We look at 12 crystals that contain indium. Their formation energy, density, volume per atom and density of states near the Fermi level were calculated with PBE+D3(BJ). The code was GPAW.

| crystal | formation energy (eV/atom) | density (g/cm³) | volume per atom (Å³) | DOS within 0.2 eV of the Fermi level (states/eV per atom) |
|---|---|---|---|---|
| InTlTe3 (R3m) | −0.14 | 7.7 | 30.2 | 0.49 |
| InSb (P4/nmm) | 0.02 | 7.2 | 27.3 | 0.26 |
| In2Te3 (R-3m) | −0.25 | 6.8 | 29.7 | 0.27 |
| InSe (rock salt) | −0.45 | 6.5 | 24.8 | 0.49 |
| In2Se3 (R-3m) | −0.50 | 6.3 | 24.8 | 0.10 |
| In4Te3S3 (P2/m) | −0.40 | 6.0 | 26.1 | 0.20 |
| NbInP2I2 (P2/m) | −0.14 | 5.6 | 25.9 | 0.53 |
| GaIn2Se4 (P3m1) | −0.44 | 5.4 | 27.2 | 0.45 |
| InCuCl2F2 (P4mm) | −1.29 | 4.7 | 16.9 | 0.22 |
| VInP2Cl2 (P-6m2) | −0.44 | 3.8 | 21.6 | 0.74 |
| InB3N4 (Pmm2) | −0.09 | 3.8 | 11.0 | 0.12 |
| InB3N4 (P-6m2) | 0.85 | 3.5 | 12.1 | 0.08 |

Sort the crystals by density. The volume per atom then mostly rises along the list. So a higher density tends to go with a larger volume per atom. InSe and GaIn2Se4 are one exception. The density of InSe is higher (6.5 g/cm³ against 5.4 g/cm³). But its volume per atom is smaller (24.8 Å³ against 27.2 Å³). Rule: density = mean atomic mass / volume per atom. Take the mass in u and the volume in Å³. The factor 1.6605 then gives g/cm³. InTlTe3 has the highest density, at 7.7 g/cm³. InB3N4 (P-6m2) has the lowest, at 3.5 g/cm³.